Calculated density, maximum zone-centre phonon frequency without LO shift, minimum optical phonon frequency and formation energy of crystals of three elements

For 6 crystals of three elements, the density, maximum zone-centre phonon frequency without LO shift, minimum optical phonon frequency and formation energy were calculated with HSE06, using VASP 6.6.1, and are collected in the table.

```
crystal,density (g/cm³),"max. phonon at Γ, no LO shift (cm⁻¹)",min. optical phonon at Γ (cm⁻¹),formation energy (eV/atom)
SiPbO3 (cubic perovskite),9.3,573,127.95,-1.83
ScInS2 (R-3m),4.1,321,46.21,-1.44
AlBN2 (R3m),3.4,1049,317.89,-1.05
MgHgS2 (R-3m),4.9,393,84.15,-0.83
Be4Te3Se (P-4m2),4.9,564,80.37,-0.58
CuBSe2 (I-42d),5.7,610,74.13,-0.25
```

The density ranges from 3.4 g/cm³ for AlBN2 to 9.3 g/cm³ for SiPbO3. Across the table, the density shows no clear dependence on the minimum optical phonon frequency.